**Density and effective electron mass for a set of crystals that contain arsenic**

Data: density and effective electron mass of 8 crystals that contain arsenic, each value calculated in VASP 6.6.1 with PBE.

```
crystal      structure  density (g/cm³)  electron mass (mₑ)
AlGa4As5           I-4             4.77               0.031
Al2Ga2Sb3As         C2             4.63               0.027
Al3InSb2As2       Pmm2             4.34               0.060
ScAl2Ga3As6       P31m             4.26               0.071
Ga6AsP5             C2             4.21               0.087
Al3SbAs2          Imm2             3.81               0.346
Al3InAs2P2        Pmm2             3.61               0.308
AlAsO4          P3_121             3.15               0.527
```

Crystals with a higher density mostly have a smaller effective electron mass. AlGa4As5 and Al2Ga2Sb3As run against this tendency. AlGa4As5 has the higher density, 4.77 g/cm³ against 4.63 g/cm³, but its effective electron mass, 0.031 mₑ, is larger than the 0.027 mₑ of Al2Ga2Sb3As. Of the crystals in the table, 4 contain gallium. Their mean density is 4.47 g/cm³, against 3.73 g/cm³ for the remaining ones. Highest value of density: AlGa4As5, 4.77 g/cm³. Lowest value: AlAsO4, 3.15 g/cm³.